The table below lists the net spin moments per atom of 15 crystals that contain manganese, as I calculated them with RPBE in Quantum ESPRESSO 7.5. The crystal structures come from an earlier relaxation with PBEsol. The column with the mean atomic mass is taken from the formula, not from the calculations.

```
crystal	structure	net moment per atom (μB)	mean atomic mass (u)
TiMnO3	R-3	0.0	30.2
Mn5O8	C2/m	0.1	31.0
Mn3SeO6	R3	0.7	34.0
MnS	R-3m	0.0	43.5
Ti2MnFe9N3	P-3m1	0.6	46.4
MnFe3N	Pm-3m	1.2	47.3
Sr2MnWO6	Fm-3m	0.3	51.0
BaSrMnWO6	F-43m	0.5	56.0
BaSrMnWO6	R-3m	0.5	56.0
Ba2MnWO6	Fm-3m	0.5	60.9
LaMnPS	P4/nmm	0.4	64.2
Mn3MoGe4	R3	0.8	68.9
Mn2Ni9Pt	P4/mmm	1.0	69.4
Mn5Se8	C2/m	0.2	69.7
MnTe	Cmc2_1	0.0	91.3
```

There is no clear tendency linking the mean atomic mass with the net spin moment per atom among these crystals.